### Density and volume per atom of crystals that contain niobium

This table covers density and volume per atom for 11 crystals that contain niobium. The numbers come from calculations. They were run in the unnamed code with HISS+SOC. The mean atomic mass is known from the formula alone. The calculations do not produce it.

| crystal | density (g/cm³) | mean atomic mass (u) | volume per atom (Å³) |
|---|---|---|---|
| MgNb2O6 (C2/m) | 4.630 | 34 | 12.2 |
| LiNbSe3 (R3c) | 5.060 | 67 | 22.1 |
| NbAlN2 (P3m1) | 5.231 | 37 | 11.7 |
| Li2TaNbSe6 (R3) | 5.761 | 76 | 21.9 |
| NbVN2 (P3m1) | 6.226 | 43 | 11.5 |
| NbGaN2 (P3m1) | 6.486 | 48 | 12.2 |
| NbV3 (P4/mmm) | 7.176 | 61 | 14.2 |
| NbV2C (Cmcm) | 7.436 | 52 | 11.5 |
| NbAs (I4_1md) | 8.156 | 84 | 17.1 |
| Nb6CN2 (P-31m) | 8.274 | 66 | 13.3 |
| TaNbN (P4/nmm) | 12.347 | 96 | 12.9 |

There is a trend here. Where the volume per atom is larger, the mean atomic mass is mostly higher as well. An exception is MgNb2O6 compared with NbV2C. Its volume per atom is larger: 12.2 Å³ versus 11.5 Å³. Its mean atomic mass is lower: 34 u versus 52 u. Split the table into two groups. The 5 crystals that contain nitrogen have a mean volume per atom of 12.3 Å³. The rest average 16.5 Å³.